The table lists the formation energy and volume per atom of 18 crystals that contain molybdenum, calculated with r2SCAN+SOC in the unnamed code. The mean atomic mass follows from the chemical formula alone and did not need any calculation.

```
crystal      structure  mean atomic mass (u)  formation energy (eV/atom)  volume per atom (Å³)
Nb3MoN4           Pmm2                 53.84                       -1.05                10.490
Ta5Mo3N8          Amm2                 81.54                       -0.88                10.386
VMo3N4           P-3m1                 49.35                       -0.69                 9.661
Ti2Pd3MoGe3       Amm2                 80.98                       -0.51                15.402
WMo7N8            P3m1                 60.47                       -0.48                10.056
V3MoSi2           Fmm2                 50.82                       -0.44                13.461
AlIrWMo           Pmmm                124.75                       -0.29                14.832
AlWMo2        P4_2/mmc                100.68                       -0.19                15.205
Ta3Mo2            R-3m                146.95                       -0.18                16.924
Ta5Mo3          P4/mmm                149.07                       -0.17                16.965
Pt5Mo            P-62m                178.56                       -0.16                15.239
Ti3Mo2            R-3m                 67.10                       -0.11                16.199
WMoSiN            Pmm2                 80.47                       -0.11                12.764
VMoGe4            Cmme                 72.90                       -0.09                14.771
VMoGe4            Cmmm                 72.90                       -0.09                14.784
WMoSiGe           Pmm2                 95.13                        0.00                15.334
HfMo2SiC4         P3m1                 55.81                        0.09                12.906
VMo2SiC4          P3m1                 39.87                        0.19                11.848
```

At the top of the range of volume per atom is Ta5Mo3 with 16.965 Å³. At the bottom is VMo3N4 with 9.661 Å³. In most cases, a crystal with a higher mean atomic mass also has a larger volume per atom. Ta5Mo3N8 goes against this tendency. Its mean atomic mass is higher than that of V3MoSi2 (81.54 u against 50.82 u), yet its volume per atom, 10.386 Å³, is smaller than the 13.461 Å³ of V3MoSi2. Splitting the table, the 5 crystals that contain nitrogen give a mean volume per atom of 10.671 Å³ and the remaining ones 14.913 Å³.